## Volume per atom and density for a set of crystals that contain germanium

This table covers 9 crystals that contain germanium. For each, it gives the volume per atom and density, calculated with PBE in VASP 6.6.1.

```
crystal          volume per atom (Å³)  density (g/cm³)
GeSn2N2 (P-3m1)                 17.23             6.52
Ge2S3 (R-3c)                    20.32             3.95
Ta4Ge (I4/mmm)                  17.56            15.06
Sc3Ge (P4/mmm)                  20.62             4.18
CoGe3 (P4/mmm)                  16.20             7.09
Ge3P2 (P-6m2)                   39.94             2.33
Y2GeS4 (spinel)                 25.97             3.46
PdGe4 (Im-3m)                   21.28             6.20
Si4Ge (P3m1)                    28.62             2.15
```

- The volume per atom is largest for Ge3P2, at 39.94 Å³, and smallest for CoGe3, at 16.20 Å³.
- Density and volume per atom mostly run in opposite directions. A higher density usually comes with a smaller volume per atom.
- An exception is PdGe4. Its density of 6.20 g/cm³ is higher than the 3.95 g/cm³ of Ge2S3. Its volume per atom of 21.28 Å³ is larger than the 20.32 Å³ of Ge2S3.
- Although the atoms of PdGe4 take up more room, PdGe4 has the higher density. Its atoms are heavier on average, at 79.39 u against 48.29 u for Ge2S3. This fully explains the difference.

Volumes from PBE tend to be slightly too large, so densities come out slightly too low.